Computed density of states near the Fermi level, formation energy, net spin moment per atom and density for crystals that contain arsenic

The table that follows gathers 9 crystals that contain arsenic together with their density of states near the Fermi level, formation energy, net spin moment per atom and density. The values are not measured but calculated, with PBEsol as implemented in VASP 6.6.1.

```
crystal            DOS within 0.2 eV of the Fermi level (states/eV per atom)  formation energy (eV/atom)  net moment per atom (μB)  density (g/cm³)
Fe4SbAs (P4mm)                                                          0.95                        0.01                     1.156             8.55
MnAs (Pnma)                                                             0.56                       -0.33                     0.804             7.95
Cr2GaAs (P2_1)                                                          0.95                       -0.05                     0.275             7.90
VFeAs2 (Pmn2_1)                                                         0.80                       -0.38                     0.605             7.51
PrAs (rock salt)                                                        3.69                       -1.40                     0.987             6.92
SrMnAgAs2 (I-4m2)                                                       0.28                       -0.47                     0.790             6.36
SrMnCuAs2 (I-4m2)                                                       0.40                       -0.55                     0.741             6.13
Cr3Si4As2 (C222)                                                        0.62                       -0.11                     0.159             6.11
SrVNiAs2 (I-4m2)                                                        0.49                       -0.72                     0.203             6.08
```

The net spin moment per atom ranges from 0.159 μB for Cr3Si4As2 to 1.156 μB for Fe4SbAs. On the whole, crystals with a higher density also have a larger net spin moment per atom, although the rule is not without exceptions. Consider Cr2GaAs and SrMnAgAs2. The density is 7.90 g/cm³ for Cr2GaAs and 6.36 g/cm³ for SrMnAgAs2, so Cr2GaAs has the higher density. Its net spin moment per atom, however, is smaller: 0.275 μB, as against 0.790 μB.